Using SIESTA 5.4.2 with PBEsol, we obtained the electron affinity, band gap and ionisation energy of 14 films that contain tin, listed in the table below. Before these calculations, all structures were relaxed with a different method, PBE.

<table>
<tr><th>crystal</th><th>crystal structure</th><th>film</th><th>electron affinity (eV)</th><th>band gap (eV)</th><th>ionisation energy (eV)</th></tr>
<tr><td>ZnSnO3(100)</td><td>C2/m</td><td>12.6 Å</td><td>5.72</td><td>0.45</td><td>6.2</td></tr>
<tr><td>ZnSnN2(11-20)</td><td>R3m</td><td>6.8 Å</td><td>4.81</td><td>0.30</td><td>5.1</td></tr>
<tr><td>SrSnO3(100)</td><td>Pnma</td><td>8.7 Å</td><td>4.59</td><td>1.24</td><td>5.8</td></tr>
<tr><td>MgSnP2(110)</td><td>I-42d</td><td>6.3 Å</td><td>4.59</td><td>0.60</td><td>5.2</td></tr>
<tr><td>HfSnO4(001)</td><td>P2_1/c</td><td>8.1 Å</td><td>4.37</td><td>2.06</td><td>6.4</td></tr>
<tr><td>SiSnC2(11-20)</td><td>P3m1</td><td>6.7 Å</td><td>4.27</td><td>0.72</td><td>5.0</td></tr>
<tr><td>GeSn2Te2Se(11-20)</td><td>P3m1</td><td>6.5 Å</td><td>4.13</td><td>0.61</td><td>4.7</td></tr>
<tr><td>Sn2PbS3(10-10)</td><td>P-3m1</td><td>3.6 Å</td><td>3.97</td><td>0.46</td><td>4.4</td></tr>
<tr><td>HgSnPN(11-20)</td><td>P3m1</td><td>3.9 Å</td><td>3.62</td><td>1.35</td><td>5.0</td></tr>
<tr><td>GeSn(110)</td><td>zinc blende</td><td>4.4 Å, H-capped</td><td>3.37</td><td>1.53</td><td>4.9</td></tr>
<tr><td>Sr2TiSnO6(100)</td><td>I4/m</td><td>11.3 Å</td><td>3.36</td><td>2.62</td><td>6.0</td></tr>
<tr><td>Sr2HfSnO6(100)</td><td>I4/m</td><td>11.5 Å</td><td>3.24</td><td>2.57</td><td>5.8</td></tr>
<tr><td>SiGeSn(010)</td><td>Cm</td><td>4.2 Å, H-capped</td><td>3.02</td><td>1.93</td><td>5.0</td></tr>
<tr><td>Rb2SnF6(10-10)</td><td>P-3m1</td><td>5.4 Å</td><td>1.73</td><td>5.09</td><td>6.8</td></tr>
</table>

As the electron affinity grows, the band gap tends to fall, though not in every case. SrSnO3(100) and Sn2PbS3(10-10) go against this tendency. SrSnO3(100) has the larger electron affinity (4.59 eV against 3.97 eV), yet its band gap, 1.24 eV, is larger than that of Sn2PbS3(10-10), 0.46 eV. The electron affinity spans from 1.73 eV for Rb2SnF6(10-10) to 5.72 eV for ZnSnO3(100).